Density and volume per atom in a set of crystals that contain magnesium

The table lists the density and volume per atom of 7 crystals that contain magnesium, calculated with MACE-MPA-0 in MACE. The mean atomic mass was not calculated with the method above. It follows from the chemical formula.

| crystal | structure | density (g/cm³) | mean atomic mass (u) | volume per atom (Å³) |
|---|---|---|---|---|
| MgZn2S3 | Imm2 | 3.3 | 42 | 21.16 |
| Mg3FeSi2O8 | Pmc2_1 | 3.4 | 22 | 10.98 |
| BaMgSi | P4/nmm | 3.7 | 63 | 28.59 |
| Mg2Zn2Te3Se | Pm | 4.4 | 80 | 30.59 |
| Mg3Zn2CdTe6 | P31m | 4.5 | 90 | 33.37 |
| MgTiS3 | Cm | 2.8 | 34 | 20.13 |
| Na2MgSe2 | P-4m2 | 2.6 | 46 | 28.93 |

As a tendency, the mean atomic mass increases with the density, so crystals with a higher density mostly show a higher mean atomic mass. Mg3FeSi2O8 goes against this tendency: its density is higher than that of Na2MgSe2 (3.4 g/cm³ against 2.6 g/cm³), yet its mean atomic mass is lower (22 u against 46 u). Although Na2MgSe2 has heavier atoms than Mg3FeSi2O8, its density is lower. The reason is the volume per atom, which is 28.93 Å³ for Na2MgSe2 and only 10.98 Å³ for Mg3FeSi2O8.